# Crystals that contain gallium: Young's modulus and formation energy

The table lists Young's modulus and formation energy for 12 crystals that contain gallium. We compute every value with PBEsol+D3, running SIESTA 5.4.2.

```
crystal     structure  Young's modulus (GPa)  formation energy (eV/atom)
Ga4TeSe2S        P3m1                     51                     -0.5278
MgGaInO4          R3m                    153                     -2.1643
MgGaInSe4         R3m                     30                     -0.6875
MgGa2GeN4        Pmm2                    210                     -0.7716
GaTlSe2        I4/mcm                     51                     -0.6007
Ga2TeSe         P-6m2                     49                     -0.4280
GaIn3Te4         P3m1                     34                     -0.2918
GaIn3Se4         P3m1                     45                     -0.5213
AlGaTl2Se4      I-42m                     51                     -0.6840
AlGaIn2O6       P-6m2                    209                     -2.1401
Ga2TeSe          P3m1                     46                     -0.4279
Ga2TeSe           R3m                     48                     -0.4241
```

If we scan the Young's modulus column, MgGa2GeN4 comes out on top and MgGaInSe4 ends up at the bottom. When the formation energy goes up, the Young's modulus mostly goes down. Take Ga2TeSe (P-6m2) and MgGaInSe4. The formation energy of Ga2TeSe (P-6m2) is higher, -0.4280 eV/atom against -0.6875 eV/atom, but its Young's modulus, 49 GPa, is higher than that of MgGaInSe4, 30 GPa. Among these crystals, 8 contain selenium. Their Young's modulus averages 46 GPa, compared with 152 GPa for the others.